A table of Debye temperature and elastic constant C44 for crystals that contain gallium

For 11 crystals that contain gallium, the following table gives the Debye temperature and elastic constant C44 as calculated with MACE-MPA-0+D3(BJ) in MACE.

```
crystal                structure  elastic Debye temperature (K)  C44 (GPa)
GaIn5N6                     P3m1                            384      49.47
ScGaO3                       R3c                            596      75.59
Sc3Al2Ga2InO12                R3                            635      84.95
LaGaO3          cubic perovskite                            545     104.65
ScGaO3                       R32                            600      73.31
Ce2AlGaO6                    R-3                            497      74.23
AlGa4As5                   I-4m2                            318      48.97
GaAs                 zinc blende                            309      48.88
AlGaBi2O6                    R-3                            419      61.04
GaIn4As5                     R3m                            218      18.59
Ga3BP4                       R3m                            415      39.08
```

- The elastic constant C44 ranges from 18.59 GPa for GaIn4As5 up to 104.65 GPa for LaGaO3.
- As a rule of thumb, the elastic constant C44 tends to be higher where the Debye temperature is higher. There are exceptions.
- ScGaO3 (R32) goes against this: its Debye temperature is higher than that of LaGaO3 (600 K against 545 K), yet its elastic constant C44 is lower (73.31 GPa against 104.65 GPa).
- Ga3BP4 is a further exception. Its Debye temperature is higher than that of AlGa4As5 (415 K against 318 K), yet its elastic constant C44 is lower than that of AlGa4As5 (39.08 GPa against 48.97 GPa).